# Elastic constant C33, Young's modulus and elastic constant C11 of crystals of space group R3m: calculated values

The table lists the elastic constant C33, Young's modulus and elastic constant C11 of 14 crystals of space group R3m, calculated with PET-MAD-S 1.6+D3(BJ) in UPET.

```
crystal     C33 (GPa)  Young's modulus (GPa)  C11 (GPa)
CsLaNF           72.3                  66.70      109.8
ZnSnSe2          43.4                  45.04       77.7
MoAsBr           64.8                  68.14      167.0
BiSbS3           46.0                  53.71       85.8
LuAgPF          136.5                 104.98      160.1
ScSbTeSe2        58.1                  63.92       87.6
Cd7Se2S5         88.6                  40.01       84.3
Al4GaN5         449.0                 316.01      408.5
Ga6InAs7        134.2                  95.10      119.8
Hg4Te3Se         69.9                  27.99       61.4
MoTeSe           51.3                  79.34      151.2
BiSbTe3          36.6                  40.47       56.8
Ga5SbAs4        131.4                  95.83      118.8
Zn2Hg2SeS3      114.4                  52.75       89.0
```

The highest Young's modulus in the table was found for Al4GaN5, at 316.01 GPa, and the lowest for Hg4Te3Se, at 27.99 GPa. The Young's modulus tended to rise with the elastic constant C11.

Against this tendency, the elastic constant C11 of MoAsBr (167.0 GPa) exceeded that of Ga5SbAs4 (118.8 GPa), while the Young's modulus of MoAsBr, at 68.14 GPa, was lower than that of Ga5SbAs4, at 95.83 GPa. The mean Young's modulus was 168.98 GPa among the 3 crystals that contain gallium and 58.46 GPa among the others.